All values below are calculated results, not measurements: lattice parameter a and maximum zone-centre phonon frequency without LO shift of 11 crystals of space group P-4m2 that contain oxygen, obtained with PBE using SIESTA 5.4.2.

```
crystal,a (Å),"max. phonon at Γ, no LO shift (cm⁻¹)"
CdCoO2,3.4499,433
ZnCdO2,3.3850,492
CdCuO2,3.8504,541
YNbO4,3.6002,624
LaTaO4,3.6458,633
YTaO4,3.5933,642
ZrHfO4,3.6159,644
HfSnO4,3.6182,658
ScTaO4,3.5166,666
HfTiO4,3.5079,683
NbAlO4,3.4147,725
```

The lattice parameter a of CdCuO2 is the largest in the set (3.8504 Å), and that of ZnCdO2 is the smallest (3.3850 Å). There is no discernible trend of lattice parameter a with maximum zone-centre phonon frequency without LO shift among these entries. The substitution series ScTaO4 3.5166 Å, YTaO4 3.5933 Å, LaTaO4 3.6458 Å shows lattice parameter a rising with every step down the group.